### Films that contain silver: surface energy, mean nearest-neighbour distance and work function

Calculations with PBE in VASP were carried out for 10 films that contain silver, and the resulting surface energy, mean nearest-neighbour distance and work function are tabulated below.

```
crystal        crystal structure    film  surface energy (J/m²)  mean nearest-neighbour distance (Å)  work function (eV)
Co3Ag(100)                I4/mmm   7.4 Å                  1.587                                 2.46                 4.5
Ni5Ag2(100)                 C2/m  10.2 Å                  1.577                                 2.46                 4.7
RhAgO2(11-20)               R-3m   7.8 Å                  1.211                                 2.05                 4.5
Al3NiAg2(110)             P4/mmm   4.2 Å                  0.990                                 2.59                 4.3
Ag3Au(11-20)                R-3m   7.4 Å                  0.876                                 2.84                 4.3
Ag3Pd(111)            Cu3Au type  11.8 Å                  0.824                                 2.86                 4.6
InAg3(100)                  C2/m  10.1 Å                  0.541                                 2.92                 4.1
InAg(100)                   C2/m   4.9 Å                  0.487                                 2.99                 4.1
In2Ag(101)                I4/mcm   6.7 Å                  0.463                                 2.89                 4.0
Ag2Te(001)                P2_1/c  11.6 Å                  0.313                                 2.81                 4.2
```

Crystals with a higher surface energy tend to have a larger work function as well. An exception is Al3NiAg2(110): its surface energy is higher than that of Ag3Pd(111) (0.990 J/m² against 0.824 J/m²), yet its work function is smaller (4.3 eV against 4.6 eV). The highest surface energy in the table is found for Co3Ag(100) (1.587 J/m²), the lowest for Ag2Te(001) (0.313 J/m²).